**Crystals that contain magnesium: density, band gap and mean nearest-neighbour distance**

The following table contains calculated values of density, band gap and mean nearest-neighbour distance for 8 crystals that contain magnesium. The calculations were carried out in VASP 6.6.1 with rev-vdW-DF2.

| crystal | structure | density (g/cm³) | band gap (eV) | mean nearest-neighbour distance (Å) |
|---|---|---|---|---|
| LuMg | CsCl type | 6.58 | 0.00 | 3.1961 |
| MgTe | R-3m | 3.82 | 2.00 | 2.8013 |
| Mg4Pd | Ccce | 3.07 | 0.00 | 2.6493 |
| MgIn2Se4 | R-3m | 4.90 | 0.27 | 2.5973 |
| Mg5CdS6 | Cmm2 | 2.90 | 0.28 | 2.5886 |
| Mg2Al2Se5 | P-3m1 | 3.92 | 1.14 | 2.4752 |
| Mg3Cu2Cl2O4 | I4/mmm | 4.02 | 0.00 | 2.1528 |
| MgP2H8 | P-3m1 | 1.41 | 0.00 | 1.5803 |

If the mean nearest-neighbour distance and the band gap of the crystals are compared, no clear pattern is found.